For 11 point defects in crystals that contain sulfur, the table shows distance to the site's neighbours, maximum gap near the Fermi level and change in volume per atom. These are results of PBE+D3(BJ) calculations run in VASP.

\begin{tabular}{lrrrrr}
\hline
crystal & crystal structure & defect & mean distance to neighbours (Å) & max. gap near the Fermi level (eV) & change in volume (\%) \\
\hline
Al4Se3S & P3m1 & 25\% Sn & 2.6626 & 0.749 & 1.1 \\
SnSeS & Cm & Br-doped, cell of 24 atoms & 2.8874 & 0.520 & 1.7 \\
PtSnS4 & P2/m & 6.25\% As, −2.25\% biaxial strain in the (001) plane & 2.6418 & 0.374 & 0.7 \\
ZrSnS4 & P3m1 & P-doped, cell of 24 atoms & 2.6258 & 0.600 & -0.5 \\
Sn4Se3S5 & Pm & Cl-doped, cell of 24 atoms & 2.7813 & 0.619 & 0.0 \\
W2SeS3 & P-6m2 & 16.7\% Cl & 2.5015 & 0.274 & -0.7 \\
ZrS2 & CdI2 type & Ga-doped, cell of 27 atoms & 2.4985 & 0.324 & -1.9 \\
WS2 & P6\_3/mmc & 6.25\% As & 2.5333 & 0.678 & -0.1 \\
HfSeS & Cm & 16.7\% N & 2.0451 & 0.733 & -2.9 \\
Mo4TeS7 & Pm & 12.5\% Re & 2.4971 & 0.478 & -1.0 \\
Hf3SeS5 & P3m1 & Zr-doped, cell of 36 atoms & 2.5591 & 0.423 & 0.1 \\
\hline
\end{tabular}

At the top of the range in change in volume per atom stands Br-doped SnSeS, with 1.7 %. At the bottom stands HfSeS with 16.7% N, with -2.9 %. The tendency is for the distance to the site's neighbours to be larger in crystals whose change in volume per atom is larger. PtSnS4 with 6.25% As and Cl-doped Sn4Se3S5 are an exception. The change in volume per atom of PtSnS4 with 6.25% As, 0.7 %, exceeds that of Cl-doped Sn4Se3S5, 0.0 %, yet the distance to the site's neighbours of PtSnS4 with 6.25% As is smaller: 2.6418 Å against 2.7813 Å. Taking the 4 crystals that contain tin, the change in volume per atom averages 0.5 %, against -0.8 % for the remainder.